The following table gives 14 crystals that contain magnesium together with their elastic constant C11, density of states near the Fermi level and Young's modulus, as obtained from PBEsol calculations run in VASP 6.6.1. The mean atomic mass in the table is not a calculated result. It follows directly from the chemical formula.

| crystal | C11 (GPa) | mean atomic mass (u) | DOS within 0.2 eV of the Fermi level (states/eV per atom) | Young's modulus (GPa) |
|---|---|---|---|---|
| SrMg2ZnIn (I4mm) | 41.69 | 63 | 0.6 | 34.9 |
| Mg2Cu (antifluorite) | 79.52 | 37 | 0.5 | 37.9 |
| LiMg (CsCl type) | 37.30 | 16 | 0.4 | 43.2 |
| MgZnTeSe (R3m) | 81.09 | 74 | 0.2 | 48.7 |
| Li2MgTl (Heusler) | 39.59 | 61 | 0.3 | 49.2 |
| LiMgSb (half-Heusler) | 68.66 | 51 | 0.2 | 65.2 |
| MgZnSn (half-Heusler) | 84.00 | 69 | 0.2 | 65.5 |
| MgCdAg2 (Heusler) | 92.98 | 88 | 0.3 | 67.5 |
| MgAgPdSn (F-43m) | 112.47 | 89 | 0.3 | 73.0 |
| MgPdBi (half-Heusler) | 115.90 | 113 | 0.4 | 74.9 |
| MgCuBi (half-Heusler) | 100.51 | 99 | 0.2 | 83.8 |
| Mg4N (Pm-3m) | 101.38 | 22 | 0.4 | 102.4 |
| LiMgPdSn (F-43m) | 108.81 | 64 | 0.3 | 107.1 |
| MgPt2W (P4/mmm) | 422.75 | 150 | 0.5 | 275.1 |

The Young's modulus follows the elastic constant C11 fairly well here. In most pairs of crystals, the one with the higher elastic constant C11 also has the higher Young's modulus. Mg2Cu and Li2MgTl are an example that does not fit. Although the elastic constant C11 of Mg2Cu is higher (79.52 GPa, versus 39.59 GPa for Li2MgTl), its Young's modulus is lower (37.9 GPa, versus 49.2 GPa). The elastic constant C11 ranges from 37.30 GPa for LiMg up to 422.75 GPa for MgPt2W.